**Table of band gap and mean nearest-neighbour distance for crystals that contain gallium**

Below are band gap and mean nearest-neighbour distance of 8 crystals that contain gallium. We calculated them with ABINIT at the PBEsol level.

```json
[
  {"crystal": "GaP (R-3m)", "band gap (eV)": 0.68, "mean nearest-neighbour distance (Å)": 2.29},
  {"crystal": "Ga3AsP2 (Imm2)", "band gap (eV)": 1.28, "mean nearest-neighbour distance (Å)": 2.37},
  {"crystal": "Ga3AlAs4 (P-4m2)", "band gap (eV)": 0.72, "mean nearest-neighbour distance (Å)": 2.45},
  {"crystal": "Ga2InP3 (P3m1)", "band gap (eV)": 0.92, "mean nearest-neighbour distance (Å)": 2.38},
  {"crystal": "Al3GaSb4 (P-43m)", "band gap (eV)": 0.42, "mean nearest-neighbour distance (Å)": 2.66},
  {"crystal": "GaBN2 (P-4m2)", "band gap (eV)": 3.04, "mean nearest-neighbour distance (Å)": 1.70},
  {"crystal": "Ga2Pt (P4/mmm)", "band gap (eV)": 0.00, "mean nearest-neighbour distance (Å)": 2.59},
  {"crystal": "Y3GaC (Pm-3m)", "band gap (eV)": 0.00, "mean nearest-neighbour distance (Å)": 2.60}
]
```

Crystals with a larger mean nearest-neighbour distance mostly have a smaller band gap. The tendency does not hold for Ga2InP3 compared with GaP. Ga2InP3 has the larger mean nearest-neighbour distance, 2.38 Å against 2.29 Å. Its band gap of 0.92 eV is still larger than the 0.68 eV of GaP.